### Table of volume per atom, maximum atomic spin moment, Fermi velocity and degree of spin polarisation near the Fermi level for crystals that contain manganese

Below are the volume per atom, maximum atomic spin moment, Fermi velocity and degree of spin polarisation near the Fermi level of 10 crystals that contain manganese. The values come from PW91 calculations done in SIESTA, not from measurement. With PW91, volumes usually end up slightly above measured values, and densities correspondingly slightly too low.

| crystal | structure | volume per atom (Å³) | max. spin moment of an atom (μB) | mean Fermi velocity (×10⁵ m/s) | degree of spin polarisation (%) |
|---|---|---|---|---|---|
| MnNiSb | half-Heusler | 17.4 | 3.76 | 7.5 | 84.44 |
| MnPd | R-3m | 15.3 | 4.03 | 5.1 | 56.75 |
| MnFe2 | Fmmm | 11.3 | 2.28 | 3.0 | 51.61 |
| Mn3Si | Cu3Au type | 11.6 | 1.74 | 1.9 | 49.05 |
| MnZn3 | Cu3Au type | 13.3 | 2.88 | 5.3 | 30.41 |
| Mn2PI | P-6m2 | 20.8 | 3.94 | 2.9 | 20.88 |
| MnPt3 | Cu3Au type | 15.2 | 3.85 | 4.2 | 17.62 |
| MnPd3 | Cu3Au type | 15.1 | 3.97 | 3.5 | 17.12 |
| MnNi3 | Cu3Au type | 11.3 | 3.23 | 2.9 | 1.71 |
| MnZn | CsCl type | 13.3 | 3.01 | 3.4 | 0.90 |

The maximum atomic spin moment and the volume per atom broadly follow each other in this table: where one is larger, the other is mostly larger. An example that does not fit is MnPd3, whose maximum atomic spin moment (3.97 μB) is larger than that of MnNiSb (3.76 μB), although its volume per atom (15.1 Å³) is smaller than that of MnNiSb (17.4 Å³). For MnNi3 11.3 Å³, MnPd3 15.1 Å³, MnPt3 15.2 Å³, where one element moves down a group, the volume per atom rises at every step.